Listed below are 11 films with (10-10) faces with their density of states near the Fermi level, work function and surface energy, calculated in VASP at the PBE level.

\begin{tabular}{lrrrrr}
\hline
crystal & crystal structure & film & DOS within 0.2 eV of the Fermi level (states/eV per atom) & work function (eV) & surface energy (J/m²) \\
\hline
HfTaC2(10-10) & R-3m & 3.7 Å & 0.340 & 3.26 & 2.94 \\
Zr2HfN3(10-10) & P-3m1 & 11.2 Å & 0.374 & 3.80 & 2.38 \\
InP(10-10) & NiAs type & 6.7 Å & 0.463 & 5.25 & 0.50 \\
ZrHf2Ta3N6(10-10) & P-62m & 9.2 Å & 0.492 & 4.07 & 2.37 \\
TaVC2(10-10) & R-3m & 3.6 Å & 0.601 & 3.94 & 2.67 \\
TiTaB2(10-10) & R-3m & 3.7 Å & 0.656 & 3.31 & 2.93 \\
Nb2AlC(10-10) & P6\_3/mmc & 8.1 Å & 0.665 & 4.14 & 2.77 \\
ZrTaB2(10-10) & R-3m & 4.8 Å & 0.678 & 4.43 & 2.78 \\
MoC(10-10) & NiAs type & 5.0 Å & 0.763 & 4.50 & 2.27 \\
HfOs2(10-10) & P6\_3/mmc & 13.5 Å & 1.140 & 4.11 & 2.81 \\
IrTe2(10-10) & CdI2 type & 3.4 Å & 1.255 & 5.12 & 0.67 \\
\hline
\end{tabular}

Crystals with a higher surface energy tend to have a smaller work function. The tendency does not hold for ZrTaB2(10-10) compared with Zr2HfN3(10-10). Although the surface energy of ZrTaB2(10-10) is higher, at 2.78 J/m² against 2.38 J/m², its work function of 4.43 eV is larger than the 3.80 eV of Zr2HfN3(10-10). Nb2AlC(10-10) and ZrHf2Ta3N6(10-10) form another exception. Of the two, Nb2AlC(10-10) has the higher surface energy, 2.77 J/m² against 2.37 J/m², but its work function of 4.14 eV is larger than the 4.07 eV of ZrHf2Ta3N6(10-10). The mean surface energy is 2.74 J/m² among the 5 crystals that contain tantalum and 1.90 J/m² among the others.